# Band gap and formation energy of crystals that contain barium

We calculated the band gap and formation energy of 12 crystals that contain barium with r2SCAN, using GPAW 26.7.0. The results are collected in the table. We did not compute the mean atomic mass. It was obtained from the chemical formula.

```
crystal	structure	mean atomic mass (u)	band gap (eV)	formation energy (eV/atom)
Ba3Sc2HfO9	P-3m1	54.96	0.00	-3.23
BaSrTi2O6	I4mm	41.67	2.24	-3.39
BaMnO3	P6_3/mmc	48.05	1.20	-2.54
BaAu2S2	I4/mmm	119.08	0.19	-0.76
Ba2LaNbCu2O8	P4/mmm	54.40	0.00	-2.57
Ba2HfNbO6	P4/mmm	64.21	0.00	-3.35
Ba3Zr2TiO9	P4/mmm	52.42	2.23	-3.51
BaGe3	R-3m	88.81	0.00	-0.26
BaGe2Pb	C2/m	122.45	0.00	-0.29
BaSrPb2O6	Pmma	73.53	0.51	-1.91
BaRh2Bi2	I4/mmm	152.22	0.00	-0.48
BaSrTaSnO6	P4/mmm	62.06	0.00	-2.77
```

In most cases, the crystals with the higher mean atomic mass also showed the higher formation energy. An exception to this was found in Ba2HfNbO6 compared with BaMnO3: 64.21 u against 48.05 u for the mean atomic mass, which is higher for Ba2HfNbO6, but -3.35 eV/atom against -2.54 eV/atom for the formation energy, which is lower for Ba2HfNbO6. Likewise, BaRh2Bi2 had a higher mean atomic mass than BaGe3, 152.22 u as opposed to 88.81 u, while the formation energy of BaRh2Bi2 was lower than that of BaGe3, -0.48 eV/atom as opposed to -0.26 eV/atom. The formation energy was highest for BaGe3 (-0.26 eV/atom) and lowest for Ba3Zr2TiO9 (-3.51 eV/atom). We split the table into the 8 crystals that contain oxygen and the rest. Their mean formation energies were -2.91 eV/atom and -0.45 eV/atom.